Overview of minimum optical phonon frequency, maximum zone-centre phonon frequency without LO shift, volume per atom and band gap for crystals of space group Pmmm that contain palladium

This page gives calculated minimum optical phonon frequency, maximum zone-centre phonon frequency without LO shift, volume per atom and band gap for 7 crystals of space group Pmmm that contain palladium. The calculations were done in the unnamed code at the PBE level.

\begin{tabular}{lrrrr}
\hline
crystal & min. optical phonon at Γ (cm⁻¹) & max. phonon at Γ, no LO shift (cm⁻¹) & volume per atom (Å³) & band gap (eV) \\
\hline
CsKPdBr4 & 42 & 237.32 & 40.43 & 1.30 \\
KLiPdBr4 & -147 & 250.53 & 31.09 & 0.92 \\
KAgPdBr4 & -36 & 246.65 & 31.36 & 0.81 \\
FePd3 & 91 & 208.12 & 14.69 & 0.00 \\
Zn2NiPd & 125 & 220.44 & 13.28 & 0.00 \\
Ni2PdPt & 84 & 234.76 & 13.34 & 0.00 \\
HfPdWSi & 89 & 265.78 & 16.14 & 0.00 \\
\hline
\end{tabular}

There is a rough trend that the minimum optical phonon frequency is lower where the band gap is larger. CsKPdBr4 and KLiPdBr4 go the other way. Although the band gap of CsKPdBr4 (1.30 eV) is larger than that of KLiPdBr4 (0.92 eV), the minimum optical phonon frequency of CsKPdBr4 (42 cm⁻¹) is higher than that of KLiPdBr4 (-147 cm⁻¹).

The mean minimum optical phonon frequency is -47 cm⁻¹ for the 3 crystals that contain potassium and 97 cm⁻¹ for all other crystals in the table. The highest minimum optical phonon frequency in the table belongs to Zn2NiPd (125 cm⁻¹), the lowest minimum optical phonon frequency to KLiPdBr4 (-147 cm⁻¹).

Where a phonon frequency in the table is negative, read it as imaginary. It tells us the structure isn't stable in this form.